## Calculated volume per atom, band gap and density for crystals of three elements

This file covers 18 crystals of three elements. Their volume per atom, band gap and density are results of calculations with AM05 in SIESTA 5.4.2, not measured values.

```
crystal   structure  volume per atom (Å³)  band gap (eV)  density (g/cm³)
KMgP         P4/nmm                 24.99          1.783              2.1
Na2SiO3      Cmc2_1                 13.09          3.999              2.6
Sc2Si2O7       C2/m                 11.49          4.401              3.4
Ca3BiCl3      Pm-3m                 30.26          1.823              3.4
CaTiO3          R3m                 11.55          2.288              3.9
Si3Sn2C        Imm2                 20.46          0.000              4.5
In4As3P       P-43m                 28.00          0.000              5.3
SrTlI3         Cmcm                 41.78          3.357              5.3
Ga4PN3        P-43m                 13.55          0.000              5.4
NbSeO          Cmmm                 16.42          0.000              6.3
Sc4Cu3Au      Im-3m                 17.06          0.000              6.9
YTaO4          Cmmm                 13.17          2.641              7.0
Zr4CN3         P2/m                 12.09          0.000              7.2
CrMoN2        P-3m1                  8.87          0.000              8.2
LiZn3Ag4      Im-3m                 14.91          0.000              8.8
LaGa3Pt        I4mm                 19.69          0.000              9.2
HfMoSi         Pnma                 16.16          0.000             10.4
HfNb2N3      P4/mmm                 10.84          0.000             10.4
```

A larger band gap goes, for most of the crystals, with a lower density. YTaO4 and Si3Sn2C run against the tendency: with a band gap of 2.641 eV against 0.000 eV, YTaO4 has the larger band gap, whereas its density, 7.0 g/cm³ against 4.5 g/cm³, is higher.